This section reports calculated volume per atom, maximum zone-centre phonon frequency without LO shift and minimum optical phonon frequency for 6 crystals of space group R3m. All values come from PBEsol+D3 calculations carried out in GPAW 26.7.0.

```
crystal  volume per atom (Å³)  max. phonon at Γ, no LO shift (cm⁻¹)  min. optical phonon at Γ (cm⁻¹)
AlBAsN                  12.27                                   877                            152.0
GaBP2                   15.70                                   729                            116.8
LiGaS2                  17.33                                   476                             91.2
GaInS2                  22.73                                   336                             59.1
GaInSe2                 25.55                                   275                             48.3
Ga2TeSe                 26.45                                   300                             50.7
```

As a rule, though not without exceptions, the crystals with a larger volume per atom are those with a lower minimum optical phonon frequency. Ga2TeSe and GaInSe2 illustrate an exception: the volume per atom of Ga2TeSe (26.45 Å³) is larger than that of GaInSe2 (25.55 Å³), but the minimum optical phonon frequency of Ga2TeSe (50.7 cm⁻¹) is higher than that of GaInSe2 (48.3 cm⁻¹). At 26.45 Å³, the volume per atom of Ga2TeSe exceeds that of every other entry, and at 12.27 Å³, the volume per atom of AlBAsN is below all the rest.